**The band gaps of crystals of four elements, as calculated**

Here are 10 crystals of four elements with their band gaps, calculated with evGW@r2SCAN using VASP 6.6.1. The crystal structures were relaxed with PBEsol before these calculations. The average atomic mass column needs no calculation beyond the formula itself.

| crystal | structure | band gap (eV) | mean atomic mass (u) |
|---|---|---|---|
| Sc2TaNbO8 | Immm | 4.38 | 41 |
| Sr2ZrSnO6 | Pmm2 | 6.40 | 48 |
| Zr2HfTiO8 | C222 | 5.90 | 45 |
| ZnBeTeSe | P3m1 | 3.02 | 70 |
| Mg2ZnPbTe4 | Cm | 1.84 | 104 |
| Al2Ag2S3O | C2 | 3.71 | 48 |
| NaInCd2Se4 | I-42m | 2.31 | 85 |
| LiInCd2Se4 | I-42m | 2.51 | 83 |
| Zn3Be2Se4S | I-4m2 | 3.64 | 56 |
| Mg3Be2Se4S | I-4m2 | 4.67 | 44 |

On the whole, the band gap falls as the mean atomic mass rises in this table. Sr2ZrSnO6 doesn't follow this. Its mean atomic mass is higher than that of Sc2TaNbO8 (48 u against 41 u), yet its band gap, 6.40 eV, is larger than the 4.38 eV of Sc2TaNbO8. In terms of band gap, the range runs from 1.84 eV for Mg2ZnPbTe4 up to 6.40 eV for Sr2ZrSnO6. The 4 crystals that contain oxygen have a mean band gap of 5.10 eV, and the others one of 3.00 eV.